### A table of effective electron mass and density for crystals of space group R3

What we had here were 9 crystals of space group R3, and for each of them we calculated the effective electron mass and density with PBE, using Quantum ESPRESSO. Volumes from PBE are usually a bit larger than measured ones, and the densities correspondingly a bit too low.

```
crystal,electron mass (mₑ),density (g/cm³)
Si3Ge3N8,0.3,4.60
Al3InO6,0.3,4.97
LuAl2GaO6,0.4,6.49
MgTeO,0.5,5.28
KLiTa2O6,0.7,6.53
Li2WSnO6,0.7,6.37
CsInPb2F6,0.9,5.69
KNaNb2O6,0.9,3.94
Li2TaPO6,1.2,5.90
```

Between effective electron mass and density we found no clear relation in this table.